The lattice parameter a, formation energy and Young's modulus of crystals of space group P-62m that contain nitrogen from calculation

This table holds calculated lattice parameter a, formation energy and Young's modulus for 8 crystals of space group P-62m that contain nitrogen. The calculations used PET-OMat-S and were run in UPET.

| crystal | a (Å) | formation energy (eV/atom) | Young's modulus (GPa) |
|---|---|---|---|
| Y3Te3N | 7.521 | -1.434 | 58 |
| Lu3Te3N | 7.423 | -1.325 | 43 |
| TiTaNbN3 | 5.203 | -1.294 | 392 |
| TaN | 5.232 | -1.188 | 451 |
| TaNb5N6 | 5.181 | -1.081 | 450 |
| NbVCrN3 | 5.001 | -0.849 | 336 |
| HfNb2Mo3N6 | 5.080 | -0.845 | 468 |
| TaW2N3 | 5.020 | -0.559 | 421 |

The formation energy is highest for TaW2N3 (-0.559 eV/atom) and lowest for Y3Te3N (-1.434 eV/atom). Where the formation energy is higher, the lattice parameter a is mostly smaller. The tendency does not hold for TaN and TiTaNbN3. With -1.188 eV/atom against -1.294 eV/atom, TaN has the higher formation energy, but its lattice parameter a, 5.232 Å, is larger than that of TiTaNbN3, 5.203 Å.